Calculated work function and density of states near the Fermi level for films that contain niobium

This table lists the work function and density of states near the Fermi level of 15 films that contain niobium. The values were calculated with r2SCAN+SOC in the unnamed plane-wave code. These calculations start from structures that had already been relaxed with r2SCAN.

```
crystal          crystal structure    film  work function (eV)  DOS within 0.2 eV of the Fermi level (states/eV per atom)
HfTaNbC3(010)                 Imm2   9.0 Å                 3.4                                                        0.2
Nb8Ru(101)                  I4/mmm   6.1 Å                 3.6                                                        1.1
Nb8Au(100)                  I4/mmm  19.3 Å                 3.8                                                        1.0
Ta6Nb(10-11)                   R-3   8.2 Å                 4.0                                                        1.2
Nb2Mo3(100)                   C2/m  13.0 Å                 4.0                                                        0.7
NbSi2(11-20)                P6_422   8.7 Å                 4.2                                                        0.3
NbWSi2C4(11-20)               P3m1   7.8 Å                 4.2                                                        0.2
NbWCN(11-20)                  P3m1   7.3 Å                 4.4                                                        0.5
NbW8(100)                   I4/mmm  19.0 Å                 4.4                                                        0.5
NbGe2(11-20)                P6_222   3.3 Å                 4.4                                                        0.3
MgNbPt2(110)                P4/mmm  10.1 Å                 4.4                                                        0.6
TaNb4Mo5(110)               P4/mmm   4.5 Å                 4.4                                                        1.3
TiNb2Mo3(110)               P4/mmm   9.0 Å                 4.5                                                        1.0
Nb4WMo5(110)                P4/mmm   6.8 Å                 4.6                                                        1.1
NbPt8(001)                  I4/mmm   3.9 Å                 5.5                                                        0.8
```

Knowing the density of states near the Fermi level of a crystal in this table does not help much to guess its work function.